Calculations with r2SCAN in VASP 6.6.1 gave the density, band gap and volume per atom of 12 crystals of space group P31m, which are collected in the table.

| crystal | density (g/cm³) | band gap (eV) | volume per atom (Å³) |
|---|---|---|---|
| ZrTaN | 10.92 | 0.000 | 14.51 |
| SiGe6Sn5 | 5.36 | 0.000 | 27.29 |
| TaNb5C3N3 | 9.19 | 0.000 | 10.90 |
| In6As5N | 5.77 | 0.000 | 25.83 |
| MgCd6Hg5Te6S6 | 6.09 | 0.000 | 30.23 |
| HfWN | 15.50 | 0.000 | 13.44 |
| Si5Ge | 2.88 | 0.604 | 20.48 |
| ZnCd5O6 | 6.41 | 0.214 | 15.61 |
| Ca6Bi3Br2Cl | 4.00 | 1.457 | 36.74 |
| YIn5N6 | 6.45 | 0.816 | 16.03 |
| ZrRuSb | 9.07 | 0.000 | 19.17 |
| TiW3Si2C6 | 8.33 | 0.000 | 12.09 |

The volume per atom ranges from 10.90 Å³ for TaNb5C3N3 to 36.74 Å³ for Ca6Bi3Br2Cl. A higher density mostly goes together with a smaller volume per atom in this table. An exception is found in MgCd6Hg5Te6S6 and Si5Ge: the density of MgCd6Hg5Te6S6 is higher (6.09 g/cm³ against 2.88 g/cm³), but its volume per atom of 30.23 Å³ is larger than the 20.48 Å³ of Si5Ge. Comparing MgCd6Hg5Te6S6 with Si5Ge: the volume per atom is larger for MgCd6Hg5Te6S6, but so is the mean atomic mass, 111 u against 36 u. With density given by mass over volume per atom, the heavier atoms make MgCd6Hg5Te6S6 the denser of the two.